The table gives outward shift of the neighbours, defect formation energy and maximum shift of a host atom for 8 point defects in crystals that contain magnesium, calculated with PBEsol in Quantum ESPRESSO 7.5.

```json
[
  {"crystal": "Ba2Mg", "crystal structure": "I4/mcm", "defect": "Mg vacancy, cell of 23 atoms", "mean outward shift of neighbours (Å)": 0.028, "defect formation energy (eV)": 0.413, "max. shift of a host atom (Å)": 0.2},
  {"crystal": "Mg2Ge", "crystal structure": "antifluorite", "defect": "Ge-on-Mg antisite, cell of 24 atoms", "mean outward shift of neighbours (Å)": -0.001, "defect formation energy (eV)": 0.719, "max. shift of a host atom (Å)": 0.0},
  {"crystal": "MgGa2O4", "crystal structure": "spinel", "defect": "Mg-on-Ga antisite, cell of 28 atoms", "mean outward shift of neighbours (Å)": 0.065, "defect formation energy (eV)": 0.792, "max. shift of a host atom (Å)": 0.1},
  {"crystal": "Mg", "crystal structure": "fcc", "defect": "Mg vacancy, cell of 26 atoms", "mean outward shift of neighbours (Å)": -0.031, "defect formation energy (eV)": 0.970, "max. shift of a host atom (Å)": 0.0},
  {"crystal": "MgRh2O4", "crystal structure": "spinel", "defect": "Mg vacancy, cell of 27 atoms", "mean outward shift of neighbours (Å)": 0.161, "defect formation energy (eV)": 4.598, "max. shift of a host atom (Å)": 0.2},
  {"crystal": "KMgH3", "crystal structure": "cubic perovskite", "defect": "Mg vacancy, cell of 39 atoms", "mean outward shift of neighbours (Å)": 0.125, "defect formation energy (eV)": 5.401, "max. shift of a host atom (Å)": 0.1},
  {"crystal": "MgZnSi2O6", "crystal structure": "R3", "defect": "Si-on-Mg antisite, cell of 40 atoms", "mean outward shift of neighbours (Å)": 0.078, "defect formation energy (eV)": 5.626, "max. shift of a host atom (Å)": 0.2},
  {"crystal": "MgZnO2", "crystal structure": "P3m1", "defect": "Mg vacancy (site 3 of 3), cell of 35 atoms", "mean outward shift of neighbours (Å)": 0.240, "defect formation energy (eV)": 8.453, "max. shift of a host atom (Å)": 0.3}
]
```

As a rule, though not in every case, the crystals with a higher defect formation energy also have a larger outward shift of the neighbours. An exception is the Mg vacancy in Mg. Its defect formation energy, 0.970 eV, is higher than that of the Mg vacancy in Ba2Mg, 0.413 eV, but its outward shift of the neighbours, -0.031 Å, is smaller than the 0.028 Å of the Mg vacancy in Ba2Mg. The 4 crystals that contain oxygen have a mean defect formation energy of 4.867 eV, the others one of 1.876 eV. Defect formation energy ranges from 0.413 eV for the Mg vacancy in Ba2Mg to 8.453 eV for the Mg vacancy in MgZnO2. Neutral defects only. Their energies are for atoms exchanged with the pure elements.